This table covers 15 crystals of three elements. Its columns give the density of states near the Fermi level and density, computed with PBEsol using GPAW 26.7.0.

| crystal | DOS within 0.2 eV of the Fermi level (states/eV per atom) | density (g/cm³) |
|---|---|---|
| TaNbCo6 (P4/mmm) | 1.0 | 11.22 |
| CoPdGe (P4/nmm) | 1.0 | 9.91 |
| CeZrNi4 (F-43m) | 1.5 | 9.11 |
| ZnCu6Ge (P-6m2) | 0.3 | 8.93 |
| NbMoN2 (P-6m2) | 0.4 | 8.92 |
| MnFeNi2 (Pmmm) | 1.2 | 8.69 |
| MnFe4Co3 (P4/mmm) | 0.9 | 8.57 |
| GaAgSn (I4mm) | 0.4 | 8.24 |
| Cr3GaB4 (Pmmm) | 0.6 | 6.50 |
| Al4CuPt (P4/mmm) | 0.4 | 6.06 |
| Li2InSb (P4/mmm) | 0.3 | 5.26 |
| Al3NiCu2 (Fmm2) | 0.4 | 5.26 |
| Si5Ge2C3 (P3m1) | 0.2 | 3.94 |
| ZnGeH6 (R-3) | 0.1 | 2.92 |
| Na6ZnGa2 (C2/m) | 0.4 | 2.42 |

In the table, TaNbCo6 has the highest density. That value is 11.22 g/cm³. At the other end sits Na6ZnGa2, with 2.42 g/cm³. Put the density of states near the Fermi level next to the density. Where the density of states near the Fermi level is higher, the density is mostly higher as well. Compare Cr3GaB4 with ZnCu6Ge. The density of states near the Fermi level is 0.6 states/eV per atom for Cr3GaB4 and 0.3 states/eV per atom for ZnCu6Ge. The density is 6.50 g/cm³ for Cr3GaB4 and 8.93 g/cm³ for ZnCu6Ge. So here the trend breaks, since the density of Cr3GaB4 is lower.